### Calculated mean nearest-neighbour distances of crystals that contain aluminium

This table gives the mean nearest-neighbour distances of 7 crystals that contain aluminium. The values come from PBE+D4 calculations run in the unnamed plane-wave code. No calculation was needed for the mean atomic mass. The formula determines it.

| crystal | mean atomic mass (u) | mean nearest-neighbour distance (Å) |
|---|---|---|
| AlIn2BN4 (I-4) | 40.4 | 1.79 |
| Ba2Al4AsP3 (P2_1) | 55.0 | 2.57 |
| Al2AsP (P-4m2) | 40.0 | 2.40 |
| Al2TeSe (R3m) | 65.1 | 2.55 |
| Al2PN (P3m1) | 24.7 | 2.11 |
| Al2AsN (P3m1) | 35.7 | 2.24 |
| AlB3N4 (Imm2) | 14.4 | 1.50 |

The largest value of the mean nearest-neighbour distance is 2.57 Å, for Ba2Al4AsP3. The smallest is 1.50 Å, for AlB3N4. Crystals with a larger mean nearest-neighbour distance mostly have a higher mean atomic mass as well. This is a tendency, and exceptions occur. Al2AsN and AlIn2BN4 go against this tendency. Al2AsN has the larger mean nearest-neighbour distance of the two (2.24 Å against 1.79 Å). Yet its mean atomic mass is lower (35.7 u against 40.4 u).